### Calculated effective hole mass and minimum direct gap of crystals that contain magnesium

Using FLEUR with PBE, we calculated the effective hole mass and minimum direct gap of 7 crystals that contain magnesium. The results are tabulated here. Crystal structures were relaxed beforehand with PBEsol.

```
crystal	structure	hole mass (mₑ)	minimum direct gap (eV)
MgO	rock salt	0.86	4.7
MgGeO3	R-3	2.08	4.1
MgS	rock salt	0.50	3.8
Mg2GeO4	spinel	0.95	3.3
MgSe	rock salt	0.36	2.6
Mg3Zn2O5	R-3m	1.17	2.5
Mg3FeS8	R-3	1.52	0.9
```

- Among all entries, MgGeO3 has the largest effective hole mass at 2.08 mₑ, while MgSe has the smallest at 0.36 mₑ.
- We see no systematic dependence of effective hole mass on minimum direct gap here.
- Replacing one element by its heavier group neighbour lowers effective hole mass each time: MgO 0.86 mₑ, MgS 0.50 mₑ, MgSe 0.36 mₑ.